### Point defects in crystals that contain sulfur and their maximum gap near the Fermi level and defect formation energy

For 9 point defects in crystals that contain sulfur, we compute the maximum gap near the Fermi level and defect formation energy with r2SCAN, using VASP 6.6.1, and collect the results in the table below.

```json
[
  {"crystal": "CsFeS2", "crystal structure": "Immm", "defect": "Fe vacancy, cell of 31 atoms", "max. gap near the Fermi level (eV)": 0.327, "defect formation energy (eV)": 4.37},
  {"crystal": "Zr2Sn2SeS7", "crystal structure": "Cm", "defect": "Se interstitial, cell of 25 atoms", "max. gap near the Fermi level (eV)": 0.405, "defect formation energy (eV)": 0.84},
  {"crystal": "PtSnSeS3", "crystal structure": "Ima2", "defect": "S-on-Pt antisite, cell of 24 atoms", "max. gap near the Fermi level (eV)": 0.720, "defect formation energy (eV)": 3.16},
  {"crystal": "Cd3Hg2S5", "crystal structure": "R3m", "defect": "S-on-Hg antisite (site 2 of 2), cell of 30 atoms", "max. gap near the Fermi level (eV)": 0.753, "defect formation energy (eV)": 2.26},
  {"crystal": "ZrSnS4", "crystal structure": "Imma", "defect": "Sn-on-S antisite (next to 2 Sn and 1 Zr), cell of 24 atoms", "max. gap near the Fermi level (eV)": 0.760, "defect formation energy (eV)": 0.53},
  {"crystal": "Zn4TeSe2S", "crystal structure": "I-42m", "defect": "Ar interstitial, cell of 33 atoms", "max. gap near the Fermi level (eV)": 1.342, "defect formation energy (eV)": 3.92},
  {"crystal": "AgHgAsS3", "crystal structure": "Cc", "defect": "Hg vacancy, cell of 35 atoms", "max. gap near the Fermi level (eV)": 1.606, "defect formation energy (eV)": 2.10},
  {"crystal": "Cd2SeS", "crystal structure": "P-4m2", "defect": "Se vacancy, cell of 31 atoms", "max. gap near the Fermi level (eV)": 1.797, "defect formation energy (eV)": 3.09},
  {"crystal": "Cd6SeS5", "crystal structure": "Cm", "defect": "S vacancy (site 2 of 5), cell of 35 atoms", "max. gap near the Fermi level (eV)": 1.935, "defect formation energy (eV)": 3.01}
]
```

We find no clear connection between the defect formation energy and the maximum gap near the Fermi level of these crystals. The maximum gap near the Fermi level ranges from 0.327 eV for the Fe vacancy in CsFeS2 up to 1.935 eV for the S vacancy in Cd6SeS5. If we split the table, the 3 crystals that contain tin reach a mean maximum gap near the Fermi level of 0.628 eV, and the rest reach 1.293 eV.